# Computed effective hole mass and Debye temperature of crystals of three elements

Listed here are 12 crystals of three elements with their effective hole mass and Debye temperature. These are calculated values, obtained with PBE in VASP 6.6.1, not measurements.

| crystal | structure | hole mass (mₑ) | elastic Debye temperature (K) |
|---|---|---|---|
| Li2CdCl4 | spinel | 1.5 | 225.1 |
| Al4SbP3 | Amm2 | 0.3 | 435.4 |
| CsTlI2 | P-3m1 | 1.3 | 86.4 |
| Mg4CdSe5 | R3m | 0.5 | 231.8 |
| Yb4SO3 | Pm-3m | 0.5 | 343.4 |
| ZrSi5C6 | P31m | 1.1 | 852.1 |
| Si7GeC8 | P3m1 | 0.6 | 1060.7 |
| Li3AgO3 | P4_2/mnm | 1.7 | 444.9 |
| Mg4CdO5 | Immm | 1.8 | 669.9 |
| Al2AsP | P3m1 | 0.3 | 441.3 |
| TaSbO5 | Pm | 2.1 | 438.4 |
| AlIn2P3 | I-4m2 | 0.2 | 343.2 |

Of the crystals listed, TaSbO5 has the largest effective hole mass, at 2.1 mₑ, and AlIn2P3 has the smallest effective hole mass, at 0.2 mₑ. The Debye temperature does not follow the effective hole mass in any clear way across the crystals listed. For the 3 crystals that contain phosphorus, the mean effective hole mass comes to 0.3 mₑ. The remaining crystals give a mean of 1.2 mₑ.